The table below lists ionisation energy, electron affinity and minimum direct gap for 13 films that contain arsenic, calculated with PBE+D3(BJ) in VASP. The calculations used structures previously relaxed with PBEsol.

| crystal | crystal structure | film | ionisation energy (eV) | electron affinity (eV) | minimum direct gap (eV) |
|---|---|---|---|---|---|
| ZnSnSbAs(11-20) | R3m | 10.6 Å | 4.80 | 4.428 | 0.4 |
| BeGeAs2(11-20) | R3m | 3.8 Å | 5.30 | 4.399 | 1.3 |
| AlInAsP(11-20) | P3m1 | 6.1 Å | 5.45 | 4.364 | 1.4 |
| Al3GaInAs5(100) | Imm2 | 8.1 Å | 5.03 | 4.113 | 1.3 |
| Ga5As3P2(11-20) | R3m | 7.9 Å | 5.08 | 4.036 | 1.6 |
| Ga2BSb2As(100) | Imm2 | 4.0 Å | 4.76 | 3.898 | 1.0 |
| Ga3SbAs2(100) | I-4m2 | 4.1 Å | 4.82 | 3.863 | 1.0 |
| GaInSbAs(11-20) | R3m | 8.6 Å | 4.70 | 3.830 | 0.9 |
| Hg2AsI(11-20) | R3m | 9.0 Å | 5.19 | 3.822 | 1.4 |
| Al3AsP2(11-20) | P3m1 | 3.9 Å | 5.88 | 3.762 | 2.3 |
| InAs(10-10) | wurtzite | 3.7 Å | 5.01 | 3.622 | 1.4 |
| AlIn2As3(100) | Imm2 | 4.2 Å | 5.23 | 3.582 | 1.7 |
| NaZnAs(100) | P4/nmm | 10.3 Å | 3.66 | 3.465 | 0.2 |

At the top of the electron affinity range is ZnSnSbAs(11-20) with 4.428 eV. At the bottom is NaZnAs(100) with 3.465 eV. No clear link between minimum direct gap and electron affinity appears in these data.